**Computed mean nearest-neighbour distance, formation energy and shear modulus for crystals of space group Pm**

Below are the mean nearest-neighbour distance, formation energy and shear modulus for 7 crystals of space group Pm. I computed every value with PET-MAD-S 1.6 in UPET 0.3.1.

| crystal | mean nearest-neighbour distance (Å) | formation energy (eV/atom) | shear modulus (GPa) |
|---|---|---|---|
| CuAg5Sb2 | 2.894 | 0.096 | 14 |
| HfSiGe3SnN8 | 1.847 | -0.457 | 48 |
| Ga3SbN4 | 1.952 | -0.145 | 51 |
| BeCd2HgTe4 | 2.643 | -0.441 | 17 |
| YAlGa2N4 | 1.941 | -1.047 | 69 |
| ZrTaSiGe | 2.579 | -0.592 | 81 |
| Al2Ga3In2BP8 | 2.294 | -0.413 | 48 |

The shear modulus runs from 14 GPa for CuAg5Sb2 up to 81 GPa for ZrTaSiGe. I see a tendency for the shear modulus to be lower where the formation energy is higher. One exception is Ga3SbN4: its formation energy is higher than that of BeCd2HgTe4 (-0.145 eV/atom against -0.441 eV/atom), yet its shear modulus is higher (51 GPa against 17 GPa).